### Calculated defect formation energy, maximum shift of a host atom, density of states near the Fermi level and outward shift of the neighbours of point defects in crystals that contain carbon

The table below gives the defect formation energy, maximum shift of a host atom, density of states near the Fermi level and outward shift of the neighbours of 13 point defects in crystals that contain carbon, as calculated with PBE in VASP.

```
crystal	crystal structure	defect	defect formation energy (eV)	max. shift of a host atom (Å)	DOS within 0.4 eV of the Fermi level (states/eV per atom)	mean outward shift of neighbours (Å)
Hf2TiC3	P-3m1	Hf vacancy, cell of 23 atoms	9.1	0.086	0.299	0.1
ZrHfAl4C5	R3m	Al vacancy (site 3 of 4), cell of 32 atoms	6.1	0.137	0.270	0.0
Sc2CO	P-6m2	Sc vacancy (next to 2 C and 3 O), cell of 31 atoms	5.2	0.245	0.322	0.2
HfTa4C5	Immm	Ta vacancy (site 1 of 2), cell of 29 atoms	4.4	0.081	0.256	0.0
Hf5CN4	I4/m	Hf vacancy (next to 2 C and 4 N), cell of 29 atoms	3.1	0.127	0.232	0.1
Nb2GaC	P6_3/mmc	C vacancy, cell of 31 atoms	2.6	0.031	0.485	0.0
TaWC	P3m1	C vacancy, cell of 26 atoms	2.0	0.044	0.447	0.0
TaWC2	Pmm2	C vacancy (next to 4 Ta and 2 W), cell of 31 atoms	1.2	0.040	0.498	0.0
Si5Ge2C3	R3m	Ge-on-Si antisite (site 1 of 5), cell of 30 atoms	0.7	0.123	0.227	0.1
W2C	Pbcn	C vacancy, cell of 23 atoms	0.3	0.063	0.497	-0.1
NbVC2	R-3m	V-on-Nb antisite, cell of 28 atoms	0.3	0.065	0.489	0.0
Si4Ge2SnC3	P3m1	Ge vacancy (4-fold site), cell of 29 atoms	0.2	0.478	0.158	-0.4
HfTi3CN3	P4/mmm	Ti-on-Hf antisite, cell of 32 atoms	-0.1	0.056	0.390	0.0
```

A tendency can be seen for the maximum shift of a host atom to be smaller where the density of states near the Fermi level is higher. An exception is seen with the Sc vacancy in Sc2CO and the Ta vacancy in HfTa4C5: the Sc vacancy in Sc2CO has the higher density of states near the Fermi level (0.322 states/eV per atom against 0.256 states/eV per atom), yet its maximum shift of a host atom (0.245 Å) is larger than that of the Ta vacancy in HfTa4C5 (0.081 Å). All defects are neutral, and the energies given are for atoms exchanged with the pure elements.